## A table of mean nearest-neighbour distance, minimum direct gap and electron affinity for films with (010) faces that contain oxygen

This table covers 10 films with (010) faces that contain oxygen. The mean nearest-neighbour distance, minimum direct gap and electron affinity shown for each were computed with PBE, and the runs were done in VASP 6.6.1.

| crystal | crystal structure | film | mean nearest-neighbour distance (Å) | minimum direct gap (eV) | electron affinity (eV) |
|---|---|---|---|---|---|
| Au2O3(010) | Fdd2 | 9.7 Å | 1.990 | 0.246 | 6.335 |
| Zn2CdO3(010) | Imm2 | 20.4 Å | 2.014 | 0.491 | 5.573 |
| Si4SO7(010) | – | 9 Å, S at the surface | 1.629 | 1.022 | 5.036 |
| Li2PdO2(010) | Immm | 7.6 Å | 1.944 | 1.241 | 3.207 |
| TiSnO4(010) | Cmmm | 10.1 Å | 1.984 | 1.492 | 5.613 |
| Zn2SnO4(010) | Pbam | 4.9 Å | 1.948 | 1.635 | 4.566 |
| RbAlO2(010) | Pna2_1 | 4.0 Å | 1.974 | 2.178 | 1.978 |
| ZrWN2O2(010) | Pc | 5.1 Å | 1.919 | 2.238 | 5.000 |
| NaAlO2(010) | Pna2_1 | 3.5 Å | 1.839 | 2.591 | 2.710 |
| ZrHfO4(010) | Pc | 15.2 Å | 2.072 | 3.468 | 3.609 |

In general, crystals with a larger electron affinity have a smaller minimum direct gap, although the relation is only approximate. One exception is ZrWN2O2(010), with an electron affinity of 5.000 eV and a minimum direct gap of 2.238 eV, compared with Li2PdO2(010), with an electron affinity of 3.207 eV and a minimum direct gap of 1.241 eV. Its electron affinity is larger, but its minimum direct gap is larger. The minimum direct gap spans from 0.246 eV for Au2O3(010) to 3.468 eV for ZrHfO4(010).